For 14 crystals that contain lead, the mean nearest-neighbour distance and formation energy given below were calculated with SevenNet-l3i5 using SevenNet.

| crystal | structure | mean nearest-neighbour distance (Å) | formation energy (eV/atom) |
|---|---|---|---|
| Ge3Sn4Pb | P3m1 | 2.71 | 0.07 |
| ZrPb3 | I4/mmm | 3.23 | 0.06 |
| Ca4MgGe4Pb3 | P-43m | 2.99 | −0.38 |
| SnPb4SeS4 | R3m | 2.99 | −0.52 |
| RuPbO3 | I4/mcm | 2.13 | −0.92 |
| SrSn2PbO6 | P-6m2 | 2.26 | −1.52 |
| TaPb2BiO6 | Fm-3m | 2.23 | −1.63 |
| LiPbOF | P4/nmm | 2.27 | −1.69 |
| Zr2Pb3O7 | I4/mmm | 2.22 | −2.13 |
| Al3GaPb2O8 | P1 | 1.86 | −2.29 |
| SrNb2PbO6 | P4/mmm | 2.21 | −2.35 |
| Ba2TiPbO6 | Amm2 | 2.14 | −2.39 |
| SrTi2PbO6 | Amm2 | 2.02 | −2.72 |
| Sc2ZrPbO6 | I-42m | 2.16 | −2.78 |

Crystals with a larger mean nearest-neighbour distance generally have a higher formation energy. Although the mean nearest-neighbour distance of Zr2Pb3O7 is larger than that of RuPbO3 (2.22 Å against 2.13 Å), its formation energy is lower (−2.13 eV/atom against −0.92 eV/atom). The tendency likewise fails for Sc2ZrPbO6 and Al3GaPb2O8, since Sc2ZrPbO6 combines the larger mean nearest-neighbour distance, 2.16 Å against 1.86 Å, with a lower formation energy, −2.78 eV/atom against −2.29 eV/atom. The mean nearest-neighbour distance of RuPbO3 (2.13 Å) is close to that of Ba2TiPbO6 (2.14 Å), while the formation energy is −0.92 eV/atom and −2.39 eV/atom respectively.